### Band gaps of crystals with the half-Heusler structure that contain platinum

For 6 crystals with the half-Heusler structure that contain platinum, the band gaps are given in the following table. The values were obtained from calculations with PBEsol in Elk. No calculation is needed for the mean atomic mass, since it follows from the formula of each crystal.

| crystal | band gap (eV) | mean atomic mass (u) |
|---|---|---|
| AlInPt | 0.0 | 112.3 |
| NiPtSi | 0.0 | 94.0 |
| PtMoSi | 0.0 | 106.4 |
| LaPtSb | 0.3 | 151.9 |
| ScPtSb | 0.7 | 120.6 |
| ZrPtGe | 1.2 | 119.6 |

In general, the mean atomic mass tends to be higher where the band gap is larger. This is a tendency, not a strict rule. An exception to this tendency is formed by ZrPtGe and LaPtSb. The band gap of ZrPtGe is larger (1.2 eV against 0.3 eV), yet its mean atomic mass (119.6 u) is lower than that of LaPtSb (151.9 u).